For 10 crystals of four elements, net spin moment per atom, mean nearest-neighbour distance, formation energy and density were computed at the PBE level using Quantum ESPRESSO 7.5 and are summarized in the table.

| crystal | structure | net moment per atom (μB) | mean nearest-neighbour distance (Å) | formation energy (eV/atom) | density (g/cm³) |
|---|---|---|---|---|---|
| FeCoNi3Pt3 | P-4m2 | 1.05 | 2.60 | -0.121 | 14.01 |
| ZnFeNiAu | Pmm2 | 0.82 | 2.60 | 0.060 | 11.31 |
| Mn2InBiO6 | R3 | 0.80 | 2.06 | -1.479 | 7.31 |
| MgZnFeNi | Pmm2 | 0.73 | 2.61 | 0.035 | 6.26 |
| MgTi2CoO6 | R3 | 0.30 | 1.91 | -2.508 | 4.38 |
| KLaCrO4 | Cmcm | 0.28 | 2.10 | -2.363 | 5.24 |
| KNiP3O9 | R3 | 0.14 | 1.66 | -2.000 | 2.60 |
| Fe2RuBiO6 | R3 | 0.10 | 2.00 | -1.053 | 7.25 |
| LiFePO4 | R-3 | 0.00 | 1.67 | -1.862 | 3.18 |
| CaCoPdP2 | I-4m2 | 0.00 | 2.47 | -0.759 | 5.70 |

Mn2InBiO6 and Fe2RuBiO6 have nearly equal density (7.31 g/cm³ and 7.25 g/cm³) but clearly different net spin moment per atom (0.80 μB and 0.10 μB). A higher density is mostly accompanied by a larger net spin moment per atom. Compared with MgTi2CoO6, Fe2RuBiO6 has a higher density (7.25 g/cm³ against 4.38 g/cm³), while its net spin moment per atom is smaller (0.10 μB against 0.30 μB). The net spin moment per atom averages 0.05 μB over the 3 entries that contain phosphorus and 0.58 μB over all other entries.

Volumes from PBE are usually slightly overestimated, so the densities are slightly underestimated.